## Table: formation energy and band gap of crystals of space group Fm-3m

This table covers 11 crystals of space group Fm-3m. It shows formation energy and band gap. These were computed with LDA, using SIESTA. Mean atomic mass comes from the formula alone. No calculation is needed.

| crystal | formation energy (eV/atom) | mean atomic mass (u) | band gap (eV) |
|---|---|---|---|
| Sr2TaInO6 | -3.104 | 56.70 | 4.4 |
| Rb2TaNbO6 | -2.987 | 54.08 | 1.6 |
| KBa2BrO6 | -1.852 | 48.97 | 1.4 |
| TiRh7 | -0.353 | 96.03 | 0.0 |
| Rb2TeBr6 | -1.482 | 86.44 | 1.4 |
| WSeO6 | -1.193 | 44.85 | 0.0 |
| Sr2VInO6 | -2.881 | 43.70 | 1.7 |
| Nb3Mo | -0.066 | 93.67 | 0.0 |
| Sr2NbInO6 | -3.019 | 47.90 | 3.7 |
| FeW3 | 0.162 | 151.84 | 0.0 |
| Sr2NbAlO6 | -3.527 | 39.11 | 3.0 |

Consider Sr2VInO6 1.7 eV, Sr2NbInO6 3.7 eV, Sr2TaInO6 4.4 eV. Here the band gap increases with each step down the group. Crystals with a larger band gap mostly have a lower formation energy. Sr2TaInO6 and Sr2NbAlO6 are one exception. The band gap of Sr2TaInO6 is larger (4.4 eV against 3.0 eV). But its formation energy is higher (-3.104 eV/atom against -3.527 eV/atom).